### Mean nearest-neighbour distance and density for a set of crystals that contain scandium

The mean nearest-neighbour distance and density were calculated for 14 crystals that contain scandium. The method is PET-OMAD-S. The program is UPET.

| crystal | structure | mean nearest-neighbour distance (Å) | density (g/cm³) |
|---|---|---|---|
| Y2Sc2AlN5 | R3m | 2.2504 | 5.1 |
| Sc5Al2P7 | C2/m | 2.5537 | 3.3 |
| YScInN3 | Cmmm | 2.2512 | 6.3 |
| ScS | rock salt | 2.5725 | 3.8 |
| Sc3Al3Ga2As8 | Cmm2 | 2.4919 | 4.0 |
| Sc2GaN3 | P-3m1 | 2.1837 | 5.3 |
| MgScTe2I | P2/m | 2.8658 | 5.2 |
| Sc2GeS4 | Cccm | 2.5473 | 3.5 |
| ScH2 | fluorite | 2.0457 | 3.0 |
| ScN | NiAs type | 2.2603 | 4.3 |
| ScHf3 | P6_3/mmc | 3.0917 | 11.0 |
| Li4Sc2TaNbS8 | C2/m | 2.5116 | 4.1 |
| Sc3GaN4 | P-6m2 | 2.0964 | 4.3 |
| ScAl2Sb3 | P-6m2 | 2.8412 | 5.5 |

There is no clear link between the density and the mean nearest-neighbour distance here. The largest value of the density is 11.0 g/cm³, for ScHf3. The smallest is 3.0 g/cm³, for ScH2. The results say nothing about whether each crystal can be made. Some of them exist only on paper.